Here we compare density and extinction coefficient at 589 nm for 7 crystals that contain platinum. The values come from calculations with PBEsol, run in VASP 6.6.1.

```
crystal,structure,density (g/cm³),extinction coefficient at 589 nm
Cu2PdPtO4,P2/m,9.36,3.0
Ni6PtSn,P4/mmm,11.49,4.2
TiPt,CsCl type,13.03,1.8
Ni3Pt,Cu3Au type,13.21,4.6
NbPt,CsCl type,14.45,3.3
AgPt,P4/mmm,16.00,3.9
TaPt,CsCl type,18.86,3.5
```

Compare density with extinction coefficient at 589 nm. No clear pattern emerges in this table.